The density and volume per atom of crystals of space group P4/mmm

With PBE in VASP 6.6.1, the density and volume per atom were calculated for 8 crystals of space group P4/mmm, and the table collects the results. No calculation is needed for the mean atomic mass, which follows from the formula.

| crystal | mean atomic mass (u) | density (g/cm³) | volume per atom (Å³) |
|---|---|---|---|
| Cu3Pd | 74 | 9.57 | 12.89 |
| InFe2B | 59 | 6.75 | 14.59 |
| TlPdN | 108 | 8.43 | 21.34 |
| LiRhH2C | 25 | 4.29 | 9.59 |
| Li2B | 8 | 1.15 | 11.87 |
| Pt2Te | 173 | 13.38 | 21.41 |
| Ta2Si4B | 69 | 6.90 | 16.68 |
| EuS3 | 62 | 5.29 | 19.46 |

- At the extremes of volume per atom stand Pt2Te with 21.41 Å³ and LiRhH2C with 9.59 Å³.
- Where the volume per atom is larger, the mean atomic mass is mostly higher too.
- An exception is EuS3: its volume per atom is larger than that of Cu3Pd (19.46 Å³ against 12.89 Å³), yet its mean atomic mass is lower (62 u against 74 u).

Volumes from PBE are usually slightly larger than measured ones, which makes the densities slightly too low.